## Calculated density, formation energy, static permittivity and band gap for crystals of space group Pm

The following table gives the density, formation energy, static permittivity and band gap of 10 crystals of space group Pm. The values are results of PBEsol calculations carried out in VASP 6.6.1. The calculations cannot tell whether each of these crystals can be made, and a number of them are purely hypothetical.

```
crystal,density (g/cm³),formation energy (eV/atom),static relative permittivity,band gap (eV)
CaHfTiPbO6,7.3,-2.9192,63.8,2.70
AlGa3O6,5.5,-2.1464,23.8,2.28
Ga2In2SeS3,5.2,-0.5311,19.2,1.08
AlGaIn2SeS3,4.7,-0.5883,17.8,1.14
Al2In2SeS3,4.3,-0.6408,15.8,1.34
Sr3CaBr2N2,4.4,-1.4540,15.2,1.87
LaBrCl2,4.4,-2.3970,9.4,3.66
Zn3CdSeS3,4.7,-0.7178,9.4,1.50
La2BrCl5,4.2,-2.4461,9.3,3.78
MgZnCd2S4,4.0,-0.8500,8.6,1.64
```

Sorting the table by static permittivity shows the density increasing for the most part. The tendency fails for Al2In2SeS3 relative to Zn3CdSeS3: the static permittivity is higher for Al2In2SeS3 (15.8, as against 9.4), whereas the density is lower (4.3 g/cm³, as against 4.7 g/cm³). The highest static permittivity belongs to CaHfTiPbO6 (63.8) and the lowest to MgZnCd2S4 (8.6).